Point defects in crystals that contain gallium: distance to the site's neighbours and change in volume per atom

The table below gives the distance to the site's neighbours and change in volume per atom of 14 point defects in crystals that contain gallium, calculated with r2SCAN in VASP.

| crystal | crystal structure | defect | mean distance to neighbours (Å) | change in volume (%) |
|---|---|---|---|---|
| GaSb | wurtzite | 25% Ge | 2.68 | 2.282 |
| GaInTe2 | R-3m | 25% As | 2.79 | -7.127 |
| AlGa3Sb4 | P3m1 | 25% Sn | 2.67 | 0.092 |
| AlGa2InAs4 | Pm | Hg-doped, cell of 32 atoms | 2.62 | 1.200 |
| Sc2GaIn2N5 | R3m | 6.67% C | 2.28 | 0.851 |
| GaAlN2 | R-3m | 12.5% Ge | 2.12 | 1.269 |
| Al5GaAs6 | Pmm2 | P-doped, cell of 24 atoms | 2.39 | -0.938 |
| AlGa2SbAs2 | P3m1 | 25% Zn | 2.58 | -1.044 |
| Al7GaAs8 | P-4m2 | Pb-doped, cell of 32 atoms | 2.76 | 2.687 |
| AlGaSbAs | Pm | 12.5% Ge | 2.60 | 0.555 |
| Li2GaRh | F-43m | Pd-doped, cell of 32 atoms | 2.61 | 0.704 |
| Al3Ga3PN5 | P3m1 | O-doped, cell of 36 atoms | 2.03 | 1.208 |
| ScGa5N6 | R3 | P-doped, cell of 24 atoms | 2.25 | 5.452 |
| Al2GaIn2Sb5 | Imm2 | 10% Sn | 2.66 | 0.011 |

At 5.452 %, the change in volume per atom of P-doped ScGa5N6 exceeds that of every other entry, and at -7.127 %, the change in volume per atom of GaInTe2 with 25% As is below all the rest. Within this set, knowing the change in volume per atom of a crystal says little about its distance to the site's neighbours.